Calculated with LDA in VASP 6.6.1, the change in volume per atom, maximum gap near the Fermi level and distance to the site's neighbours of 18 point defects in crystals that contain zinc are collected in the table below.

| crystal | crystal structure | defect | change in volume (%) | max. gap near the Fermi level (eV) | mean distance to neighbours (Å) |
|---|---|---|---|---|---|
| ZnCdSeS | Cm | 25% Tl, +1.5% biaxial strain in the (11-20) plane | -1.58 | 0.400 | 2.908 |
| ZnCd3Te2Se2 | Cmm2 | 12.5% As | -0.34 | 0.404 | 2.511 |
| ZnSnP2 | I-42d | Au-doped, cell of 32 atoms | 0.45 | 0.479 | 2.384 |
| MgZnCd4Se6 | Pm | Te-doped, cell of 24 atoms | 1.72 | 0.625 | 2.728 |
| ZnCdSe2 | R3m | Mg-doped, cell of 28 atoms | 1.13 | 0.713 | 2.566 |
| Mg6ZnCdSe8 | Cmmm | Na-doped, cell of 32 atoms | 0.73 | 0.770 | 2.811 |
| ZnCdTe2 | P-4m2 | 12.5% Ag | -1.11 | 0.786 | 2.688 |
| Zn4CdSe2S3 | R3m | As-doped, cell of 30 atoms | -0.28 | 0.886 | 2.361 |
| LiZnP | half-Heusler | Ni-doped, cell of 48 atoms | -0.86 | 0.912 | 2.359 |
| Zn2GeSnO6 | R3 | Au-doped, cell of 40 atoms | 2.26 | 1.001 | 2.134 |
| MgZnO2 | P-4m2 | Mn-doped, cell of 32 atoms | 0.48 | 1.054 | 1.994 |
| ZnCd3S4 | P-43m | 12.5% In | 1.35 | 1.071 | 2.510 |
| Mg3ZnO4 | R-3m | 25% Al | 4.58 | 1.146 | 1.989 |
| ZnTe | zinc blende | Sb-doped, cell of 32 atoms | -0.27 | 1.219 | 2.538 |
| Zn2SeS | P3m1 | 12.5% P | -0.01 | 1.473 | 2.277 |
| Zn4Si3GeN8 | P-4 | B-doped, cell of 32 atoms | -3.16 | 2.349 | 1.625 |
| Mg5ZnO6 | Amm2 | 10% Li | -1.16 | 2.777 | 2.053 |
| ScZnAlO4 | R3m | Mg-doped, cell of 28 atoms | -0.89 | 3.467 | 2.101 |

Crystals with a larger maximum gap near the Fermi level mostly have a smaller distance to the site's neighbours. Compare Sb-doped ZnTe with Ni-doped LiZnP: the maximum gap near the Fermi level is 1.219 eV against 0.912 eV, while the distance to the site's neighbours is 2.538 Å against 2.359 Å, so Sb-doped ZnTe has the larger distance to the site's neighbours despite the larger maximum gap near the Fermi level.

Na-doped Mg6ZnCdSe8 is a further exception. Its maximum gap near the Fermi level is larger than that of ZnCd3Te2Se2 with 12.5% As (0.770 eV against 0.404 eV), yet its distance to the site's neighbours is larger than that of ZnCd3Te2Se2 with 12.5% As (2.811 Å against 2.511 Å). The maximum gap near the Fermi level barely differs between Mn-doped MgZnO2 (1.054 eV) and ZnCd3S4 with 12.5% In (1.071 eV), while the distance to the site's neighbours does: 1.994 Å against 2.510 Å.